# Computed maximum atomic spin moments of crystals of three elements

For 9 crystals of three elements the maximum atomic spin moments were computed with r2SCAN, using the unnamed code, and the results are listed below. For the structures themselves, a relaxation with PBE was done first, and these calculations start from it. The mean atomic mass is listed for reference. It is fixed by the formula rather than computed.

\begin{tabular}{lrr}
\hline
crystal & max. spin moment of an atom (μB) & mean atomic mass (u) \\
\hline
Mn2PI (Cm) & 4.013 & 66.94 \\
CoNiF4 (Cmmm) & 2.607 & 32.27 \\
Mn2PCl (Cm) & 3.953 & 44.08 \\
BaMnSb2 (I4/mmm) & 4.131 & 108.95 \\
FeHO2 (C2/c) & 3.778 & 22.21 \\
VWO4 (Cmmm) & 1.448 & 49.80 \\
MgCuO2 (Pmn2\_1) & 0.634 & 29.96 \\
Mn2PBr (Cm) & 3.972 & 55.19 \\
TiVO4 (Cm) & 0.968 & 27.13 \\
\hline
\end{tabular}

Of all the entries, BaMnSb2 comes out with the largest maximum atomic spin moment (4.131 μB) and MgCuO2 with the smallest (0.634 μB). On the whole, the maximum atomic spin moment rises along with the mean atomic mass: where the mean atomic mass is higher, the maximum atomic spin moment is usually larger too.

The trend does not hold everywhere. VWO4 has a higher mean atomic mass than FeHO2 (49.80 u vs. 22.21 u), and still its maximum atomic spin moment (1.448 μB) is smaller than that of FeHO2 (3.778 μB). Among the crystals, 4 contain manganese. Their average maximum atomic spin moment is 4.017 μB, against 1.887 μB for the rest of the table. In Mn2PCl 3.953 μB, Mn2PBr 3.972 μB, Mn2PI 4.013 μB, where only one element moves down its group, the maximum atomic spin moment goes up at each step.